The table below gives the density and mean nearest-neighbour distance of 12 crystals that contain lithium, calculated with GFN1-xTB in tblite 0.8.0. Unlike the other columns, the mean atomic mass is taken from the formula rather than from the calculations.

\begin{tabular}{lrrr}
\hline
crystal & density (g/cm³) & mean atomic mass (u) & mean nearest-neighbour distance (Å) \\
\hline
LiC12 (P6/mmm) & 2.264 & 11.62 & 1.4973 \\
LiC6 (P6/mmm) & 2.201 & 11.29 & 1.5682 \\
LiZnC12 (P6/mmm) & 2.254 & 15.46 & 1.6378 \\
LiCdC12 (P6/mmm) & 2.635 & 18.82 & 1.6511 \\
LiTi4CuS8 (F-43m) & 3.546 & 37.03 & 2.3226 \\
LiTi2Se4 (spinel) & 4.992 & 59.79 & 2.4291 \\
LiHgSi12 (P6/mmm) & 2.039 & 38.90 & 2.4813 \\
LiMo6Se8 (R-3) & 6.553 & 80.96 & 2.6169 \\
LiAg3Br2Cl2 (P4mm) & 5.203 & 70.16 & 2.6248 \\
LiAg3I4 (P-43m) & 5.046 & 104.77 & 2.7726 \\
LiPt7 (Fm-3m) & 18.209 & 171.56 & 2.8074 \\
NaLiAg6I8 (F-43m) & 4.922 & 105.77 & 2.8217 \\
\hline
\end{tabular}

In the table, NaLiAg6I8 has the largest mean nearest-neighbour distance and LiC12 the smallest mean nearest-neighbour distance, with values of 2.8217 Å and 1.4973 Å respectively. The mean atomic mass and the mean nearest-neighbour distance tend to rise together: crystals with a higher mean atomic mass mostly show a larger mean nearest-neighbour distance. This does not hold for LiC12 and LiC6. The mean atomic mass of LiC12 is higher, at 11.62 u against 11.29 u, but its mean nearest-neighbour distance is smaller, at 1.4973 Å against 1.5682 Å.